## Calculated density, band gap and volume per atom for crystals that contain hydrogen

Using VASP at the SCAN level, we computed the density, band gap and volume per atom of 7 crystals that contain hydrogen. The table collects these results. The mean atomic mass in the table is not a result of the calculations. It follows from the formula alone.

\begin{tabular}{lrrrrr}
\hline
crystal & structure & density (g/cm³) & band gap (eV) & mean atomic mass (u) & volume per atom (Å³) \\
\hline
KMgH3 & cubic perovskite & 1.8 & 3.15 & 13 & 12.560 \\
RbZn2BH2O3 & R32 & 3.7 & 4.67 & 31 & 13.871 \\
BaAlSiH & P3m1 & 3.8 & 0.97 & 48 & 21.254 \\
Ca2MgNi3H9 & P-3m1 & 4.0 & 0.00 & 19 & 8.075 \\
MgNiH3 & cubic perovskite & 4.0 & 0.00 & 17 & 7.171 \\
PbH2 & fluorite & 8.0 & 0.00 & 70 & 14.510 \\
ZnAuH2 & P4/mmm & 8.7 & 0.00 & 66 & 12.576 \\
\hline
\end{tabular}

The density is highest for ZnAuH2, at 8.7 g/cm³, and lowest for KMgH3, at 1.8 g/cm³. Compare the band gap with the density: where the first is larger, the second is usually lower. RbZn2BH2O3 and KMgH3 go against this. The band gap is larger for RbZn2BH2O3 (4.67 eV) than for KMgH3 (3.15 eV), whereas the density of RbZn2BH2O3, 3.7 g/cm³, is higher than that of KMgH3, 1.8 g/cm³.